Results for crystals that contain calcium, volume per atom, formation energy and band gap on the k-point mesh

Here are calculated values for 17 crystals that contain calcium, covering volume per atom, formation energy and band gap on the k-point mesh, obtained with PBE+U using VASP 6.6.1. Zero stands for any gap under 0.1 eV.

| crystal | structure | volume per atom (Å³) | formation energy (eV/atom) | gap on the k-point mesh (eV) |
|---|---|---|---|---|
| K3CaNi2F9 | P4/mmm | 14.96 | -3.00 | 5.0 |
| Cs4CaFe3F12 | R-3m | 18.32 | -3.02 | 3.6 |
| Ca2V2PbO8 | R3m | 14.08 | -2.65 | 3.3 |
| Ca3Ta2FeO9 | C2 | 12.51 | -3.20 | 2.8 |
| Ca3CrInO6 | R-3c | 12.68 | -2.79 | 2.5 |
| CaLiNiF6 | P-31c | 12.48 | -3.01 | 2.5 |
| CaCr2Ge2O8 | P-3c1 | 15.13 | -2.24 | 2.1 |
| BaCaFe4O7 | Cc | 14.54 | -2.12 | 2.0 |
| SrCa3V2O9 | P-3m1 | 14.12 | -2.88 | 1.7 |
| Ca2Mn3O8 | C2/m | 11.99 | -2.43 | 1.5 |
| Ca3TiMn2O9 | P-3m1 | 11.48 | -2.78 | 1.4 |
| CaCoSn2O6 | C2/c | 13.25 | -2.16 | 1.2 |
| CaMnNiO4 | Pmmn | 11.93 | -2.12 | 0.5 |
| Ca2CrRuO6 | P4/mmm | 11.76 | -2.41 | 0.0 |
| Ca3Gd2In2Sb6 | Pbam | 30.34 | -0.76 | 0.0 |
| Ca2VMnO5 | Ima2 | 13.12 | -2.74 | 0.0 |
| CaGd2Au7Si4 | Pnnm | 19.41 | -0.56 | 0.0 |

As a rough rule in this table, the formation energy is lower for crystals whose band gap on the k-point mesh is larger, although not every pair follows it. One pair that goes against the trend is BaCaFe4O7 and Ca2VMnO5. The band gap on the k-point mesh is 2.0 eV for BaCaFe4O7 and 0.0 eV for Ca2VMnO5, while the formation energy is -2.12 eV/atom and -2.74 eV/atom, so the formation energy of BaCaFe4O7 is higher despite its larger band gap on the k-point mesh. The 3 crystals that contain fluorine have a mean formation energy of -3.01 eV/atom, against -2.27 eV/atom for the rest.